The table below lists substitution energy and maximum gap near the Fermi level for 8 bromine-doped crystals that contain sulfur. All values were calculated with r2SCAN in GPAW.

```
crystal     crystal structure                      defect  substitution energy (eV)  max. gap near the Fermi level (eV)
Cr2S3                     R-3  Br-doped, cell of 30 atoms                      0.47                               0.589
HfSnS4                   Imma  Br-doped, cell of 24 atoms                     −0.44                               0.783
ZnHgS2                     Cm  Br-doped, cell of 36 atoms                      0.78                               0.830
Cd4Te3S                  Pmm2  Br-doped, cell of 32 atoms                      0.77                               0.930
ZnCdSeS                  P3m1  Br-doped, cell of 36 atoms                      0.90                               1.149
Cd3SeS2                  P3m1  Br-doped, cell of 36 atoms                      0.79                               1.197
Mg6TeSe3S2               P3m1  Br-doped, cell of 48 atoms                      1.89                               1.978
ZnS                       R3m  Br-doped, cell of 30 atoms                      2.54                               2.484
```

The trend is positive. Crystals whose substitution energy is higher usually show a larger maximum gap near the Fermi level. The trend fails for Br-doped Cr2S3 and Br-doped HfSnS4. Of the two, Br-doped Cr2S3 has the higher substitution energy, at 0.47 eV against −0.44 eV. Yet its maximum gap near the Fermi level of 0.589 eV is smaller than the 0.783 eV of Br-doped HfSnS4.

Defects are taken as neutral, and atoms are exchanged with the pure elements in the energies given.